Here we compare 10 single layers. For each, the table gives the effective electron mass and minimum direct gap. These were calculated with PBE, using CP2K 2026.2.

| crystal | electron mass (mₑ) | minimum direct gap (eV) |
|---|---|---|
| TiO2 | 2.682 | 3.48 |
| Ba5SnO6 | 0.974 | 1.01 |
| GaGe2SbS5 | 0.727 | 0.83 |
| CaHI | 0.631 | 4.27 |
| GeO | 0.517 | 3.08 |
| Al4N3Cl3 | 0.493 | 3.26 |
| GaBCO | 0.477 | 1.36 |
| WO2 | 0.368 | 1.96 |
| Ga4N3Cl3 | 0.318 | 2.16 |
| Ga4Se3S | 0.181 | 1.95 |

The effective electron mass and the minimum direct gap show no clear relation in this table.